**Mean nearest-neighbour distance and density for a set of crystals of two elements**

Given: the mean nearest-neighbour distance and density of 18 crystals of two elements, as calculated with PET-OMat-S in UPET 0.3.1. The formula alone fixes the mean atomic mass, so it is not a result of the calculations.

| crystal | mean atomic mass (u) | mean nearest-neighbour distance (Å) | density (g/cm³) |
|---|---|---|---|
| NbN (P6_3/mmc) | 53.5 | 2.2313 | 7.990 |
| Rb5Ag3 (P3m1) | 93.9 | 3.5266 | 2.642 |
| MoSi (P2_13) | 62.0 | 2.4460 | 7.105 |
| TaBe2 (cubic Laves) | 66.3 | 2.4373 | 9.542 |
| GdSn3 (Cu3Au type) | 128.3 | 3.3502 | 8.016 |
| LuSc (WC type) | 110.0 | 3.3178 | 6.750 |
| Hf7V (P-6m2) | 162.5 | 3.0114 | 12.558 |
| Sr5Bi3 (P6_3/mcm) | 133.1 | 3.4137 | 5.615 |
| CoCu (Cmme) | 61.2 | 2.4139 | 8.891 |
| Co2Ge (Pnma) | 63.5 | 2.3723 | 9.101 |
| KCl (rock salt) | 37.3 | 3.1928 | 1.902 |
| Li2Ga (P-62m) | 27.9 | 2.6665 | 2.872 |
| Ta2N (R-3m) | 125.3 | 2.1897 | 15.466 |
| K3As (Fm-3m) | 48.1 | 3.5474 | 2.322 |
| AgPb (CsCl type) | 157.5 | 3.1692 | 10.675 |
| IrAs3 (Im-3) | 104.2 | 2.4775 | 8.697 |
| SnF2 (P4_12_12) | 52.2 | 2.1376 | 4.472 |
| CaH2 (rutile) | 14.0 | 2.2492 | 1.471 |

Ta2N has the highest density in the table, 15.466 g/cm³. CaH2 has the lowest density, 1.471 g/cm³. Crystals with a higher density mostly have a higher mean atomic mass. Compare Co2Ge and Sr5Bi3: Co2Ge has the higher density (9.101 g/cm³, 5.615 g/cm³), but the lower mean atomic mass (63.5 u, 133.1 u). Compare the volumes per atom: 39.4 Å³ for Sr5Bi3, 11.6 Å³ for Co2Ge. The extra room taken by each atom explains why Sr5Bi3 is less dense despite its heavier atoms.